Below are 16 point defects in crystals that contain lithium with their outward shift of the neighbours, defect formation energy and maximum shift of a host atom. I computed every value in VASP 6.6.1 at the r2SCAN level.

| crystal | crystal structure | defect | mean outward shift of neighbours (Å) | defect formation energy (eV) | max. shift of a host atom (Å) |
|---|---|---|---|---|---|
| Li2Ga2SiGe | P-4m2 | Ga-on-Si antisite, cell of 24 atoms | 0.0 | −0.3 | 0.0 |
| LiZn3 | P6_3/mmc | Zn-on-Li antisite, cell of 24 atoms | 0.0 | −0.1 | 0.0 |
| LiHg | CsCl type | Hg vacancy, cell of 31 atoms | 0.0 | 0.1 | 0.1 |
| Li2CdAu | Heusler | Au-on-Li antisite, cell of 32 atoms | 0.1 | 0.2 | 0.1 |
| LiHg3 | P6_3/mmc | Li vacancy, cell of 23 atoms | 0.0 | 0.2 | 0.1 |
| LiMg2Pt | Heusler | Li vacancy, cell of 31 atoms | −0.1 | 0.5 | 0.1 |
| LiIn | CsCl type | Li-on-In antisite, cell of 32 atoms | 0.0 | 0.8 | 0.0 |
| LiCu3 | I4/mmm | Cu vacancy (site 2 of 2), cell of 31 atoms | 0.0 | 1.0 | 0.1 |
| Li3Sb | Cu3Au type | Li vacancy (site 2 of 2), cell of 31 atoms | 0.0 | 1.0 | 0.2 |
| Li3MgAl4 | P-4m2 | Al-on-Li antisite (next to 8 Al, 2 Li and 2 Mg), cell of 32 atoms | 0.0 | 1.0 | 0.2 |
| LiMg14Zr | Amm2 | Mg vacancy (site 2 of 7), cell of 31 atoms | 0.0 | 1.0 | 0.1 |
| Li2AuGe | F-43m | Li vacancy (next to 4 Au and 4 Li), cell of 31 atoms | −0.2 | 1.3 | 0.5 |
| LiAlAg2 | Heusler | Li vacancy, cell of 31 atoms | −0.1 | 1.4 | 0.1 |
| LiC | Immm | Li vacancy, cell of 31 atoms | 0.1 | 4.6 | 0.2 |
| Li14P2N6O3 | P-3 | N vacancy, cell of 24 atoms | 0.0 | 4.7 | 0.2 |
| LiGaSiO4 | C2/m | O vacancy (4-fold site), cell of 27 atoms | −0.2 | 5.7 | 0.3 |

The defect formation energy is highest for the O vacancy in LiGaSiO4, at 5.7 eV, and lowest for the Ga-on-Si antisite in Li2Ga2SiGe, at −0.3 eV. I see a tendency for crystals with a higher defect formation energy to have a larger maximum shift of a host atom too, with some exceptions. Compare the Li-on-In antisite in LiIn with the Hg vacancy in LiHg. With 0.8 eV against 0.1 eV, the Li-on-In antisite in LiIn has a higher defect formation energy, yet its maximum shift of a host atom of 0.0 Å is smaller than the 0.1 Å of the Hg vacancy in LiHg. For the defects, the charge is zero and the reference for exchanged atoms is the pure elements.